### Elastic constant C12, shear modulus, elastic constant C33 and Debye temperature across crystals that contain silver

This page lists the elastic constant C12, shear modulus, elastic constant C33 and Debye temperature of 16 crystals that contain silver. I calculated all values with PET-OMAD-S in UPET 0.3.1.

| crystal | C12 (GPa) | shear modulus (GPa) | C33 (GPa) | elastic Debye temperature (K) |
|---|---|---|---|---|
| MgZnAg6 (P4/mmm) | 83.2 | 38 | 131.45 | 264 |
| AlAgSiSe4 (I-4) | 23.8 | 20 | 58.11 | 236 |
| Ag3PS4 (I-42m) | 58.3 | 15 | 77.26 | 217 |
| LiLaAg2 (P4/mmm) | 17.7 | 15 | 60.14 | 179 |
| SrZn2Ag2 (I4/mmm) | 28.0 | 15 | 72.47 | 180 |
| Ag4Au (R-3m) | 100.1 | 39 | 193.53 | 232 |
| AlCuAgPt (P4/mmm) | 111.1 | 56 | 169.86 | 305 |
| AgPtRu3 (R3m) | 195.4 | 104 | 392.65 | 373 |
| Ag2ICl (P3m1) | 32.2 | 4 | 36.71 | 94 |
| YAgSn (P-62m) | 47.6 | 40 | 126.29 | 267 |
| Al3Ag (I4/mmm) | 69.2 | 26 | 139.05 | 309 |
| NaAgCl2 (P3m1) | 25.5 | 12 | 44.79 | 211 |
| NaSc2AgTe4 (P4/mmm) | 16.8 | 25 | 138.02 | 233 |
| Cs2AgSbI6 (P4/mmm) | 10.7 | 9 | 30.64 | 129 |
| Sc2GaAg (P4/mmm) | 30.7 | 34 | 110.92 | 302 |
| SrAg2Ge2 (I4/mmm) | 26.0 | 33 | 108.07 | 259 |

I see a general tendency for a higher elastic constant C33 to go with a higher elastic constant C12. One exception is NaSc2AgTe4: its elastic constant C33 is higher than that of Ag2ICl (138.02 GPa against 36.71 GPa), yet its elastic constant C12 is lower (16.8 GPa against 32.2 GPa). Of all entries, AgPtRu3 has the highest elastic constant C12, at 195.4 GPa, and Cs2AgSbI6 has the lowest, at 10.7 GPa.